Mean nearest-neighbour distance and density of crystals of space group P-43m

The rows hold 11 crystals of space group P-43m. Their mean nearest-neighbour distance and density are calculated values, obtained with PET-OMAD-S in UPET. The mean atomic mass was not computed. It is read off the chemical formula.

```json
[
  {"crystal": "CdHg3Te4", "mean nearest-neighbour distance (Å)": 2.8192, "mean atomic mass (u)": 153.07, "density (g/cm³)": 7.357},
  {"crystal": "Hg4Se3S", "mean nearest-neighbour distance (Å)": 2.5932, "mean atomic mass (u)": 133.92, "density (g/cm³)": 7.963},
  {"crystal": "Ga4BiSb3", "mean nearest-neighbour distance (Å)": 2.6619, "mean atomic mass (u)": 106.64, "density (g/cm³)": 6.053},
  {"crystal": "Ga4Sb3As", "mean nearest-neighbour distance (Å)": 2.5511, "mean atomic mass (u)": 89.89, "density (g/cm³)": 5.532},
  {"crystal": "Cd3Cu3P4", "mean nearest-neighbour distance (Å)": 2.4350, "mean atomic mass (u)": 65.18, "density (g/cm³)": 5.939},
  {"crystal": "Hf3TiO8", "mean nearest-neighbour distance (Å)": 1.9838, "mean atomic mass (u)": 59.28, "density (g/cm³)": 9.345},
  {"crystal": "Zr3SnC4", "mean nearest-neighbour distance (Å)": 2.1836, "mean atomic mass (u)": 55.05, "density (g/cm³)": 5.679},
  {"crystal": "Ga4AsN3", "mean nearest-neighbour distance (Å)": 2.0537, "mean atomic mass (u)": 49.48, "density (g/cm³)": 5.937},
  {"crystal": "Li4Zn4As3P", "mean nearest-neighbour distance (Å)": 2.4999, "mean atomic mass (u)": 45.42, "density (g/cm³)": 4.574},
  {"crystal": "Ga4PN3", "mean nearest-neighbour distance (Å)": 2.0317, "mean atomic mass (u)": 43.99, "density (g/cm³)": 5.476},
  {"crystal": "SnC7", "mean nearest-neighbour distance (Å)": 1.7041, "mean atomic mass (u)": 25.35, "density (g/cm³)": 5.292}
]
```

At the top for mean nearest-neighbour distance stands CdHg3Te4, with 2.8192 Å. At the bottom stands SnC7, with 1.7041 Å. Where the mean atomic mass is higher, the mean nearest-neighbour distance is mostly larger too. Compare Hf3TiO8 with Li4Zn4As3P. The mean atomic mass is 59.28 u for Hf3TiO8 and 45.42 u for Li4Zn4As3P. The mean nearest-neighbour distance is 1.9838 Å and 2.4999 Å. So Hf3TiO8 has the higher mean atomic mass and yet the smaller mean nearest-neighbour distance.